### Comparing crystals that contain tellurium by band gap, effective electron mass and effective hole mass

For 6 crystals that contain tellurium, we calculated the band gap, effective electron mass and effective hole mass with r2SCAN+rVV10, using the unnamed code, and gathered the results in the table. These calculations start from structures that had already been relaxed with another method, PBEsol. Mean atomic masses need no calculations of this kind, since the formula fixes them.

| crystal | structure | band gap (eV) | mean atomic mass (u) | electron mass (mₑ) | hole mass (mₑ) |
|---|---|---|---|---|---|
| Pb8Te4Se3S | R-3m | 0.67 | 152.3 | 0.149 | 0.11 |
| Pb8Te4SeS3 | R-3m | 0.72 | 146.4 | 0.146 | 0.12 |
| CdPbTe2 | Cm | 1.10 | 143.7 | 0.858 | 0.56 |
| Mg4Cd4Te3SeS4 | Imm2 | 1.44 | 71.1 | 0.199 | 0.41 |
| Mg4Cd4TeSe3S4 | Imm2 | 1.74 | 65.0 | 0.198 | 0.45 |
| Mg2Cd2TeSeS2 | Cmm2 | 1.74 | 68.0 | 0.203 | 0.41 |

Of all the crystals here, CdPbTe2 has the largest effective hole mass (0.56 mₑ) and Pb8Te4Se3S the smallest (0.11 mₑ). Here effective hole mass and effective electron mass go hand in hand. Where the effective hole mass is larger, the effective electron mass is usually larger too. Mg4Cd4TeSe3S4 and Mg2Cd2TeSeS2 go against this trend. Mg4Cd4TeSe3S4 has the larger effective hole mass (0.45 mₑ against 0.41 mₑ), yet its effective electron mass is smaller, at 0.198 mₑ against 0.203 mₑ. Averaged over the 3 crystals that contain lead, the effective hole mass is 0.26 mₑ. Averaged over all the others, it is 0.42 mₑ.